The density and mean nearest-neighbour distance shown here were obtained from PET-OMat-S calculations in UPET 0.3.1 for 10 crystals that contain titanium. The mean atomic mass was not calculated in the runs. It was worked out from the chemical formula.

```
crystal	density (g/cm³)	mean nearest-neighbour distance (Å)	mean atomic mass (u)
NaLiTiCoO4 (Cm)	4.1	2.036	25.1
MgTiGeO5 (Amm2)	4.1	1.899	28.1
Ti2O3 (P-31c)	4.3	2.030	28.7
Sr2ZrTiO6 (Amm2)	5.0	2.079	41.0
TiCuPbH6 (F-43m)	5.4	1.882	36.1
TiGe3O8 (Pmmm)	5.4	1.914	32.8
ScTiBi2O6 (R3)	7.6	2.086	60.7
TiCo6SiGe5 (P-6m2)	7.9	2.417	61.0
TiWCN (P3)	9.8	2.043	64.4
ZrHf2TiN4 (Cmmm)	10.1	2.221	69.0
```

I found that a higher mean atomic mass usually went together with a larger mean nearest-neighbour distance. This did not hold for TiCuPbH6 and NaLiTiCoO4. The mean atomic mass of TiCuPbH6 was higher, 36.1 u against 25.1 u, yet its mean nearest-neighbour distance was smaller, 1.882 Å against 2.036 Å. The largest mean nearest-neighbour distance in the table was found for TiCo6SiGe5, at 2.417 Å, while the smallest mean nearest-neighbour distance was that of TiCuPbH6, at 1.882 Å.